For 6 crystals of space group P4/mmm that contain nitrogen, we calculated the band gap and volume per atom with RPBE, using VASP, and gathered the results in the table.

\begin{tabular}{lrr}
\hline
crystal & band gap (eV) & volume per atom (Å³) \\
\hline
HfNbN2 & 0.000 & 11.53 \\
ScInN2 & 0.276 & 12.63 \\
ScGaN2 & 0.000 & 11.08 \\
YScN2 & 0.154 & 13.53 \\
ScAlN2 & 0.812 & 10.40 \\
LuScN2 & 0.168 & 12.81 \\
\hline
\end{tabular}

Swap one element for the next one down its group and the band gap changes, but not always in the same direction: ScAlN2 0.812 eV, ScGaN2 0.000 eV, ScInN2 0.276 eV. There is no clear trend linking band gap and volume per atom among these crystals.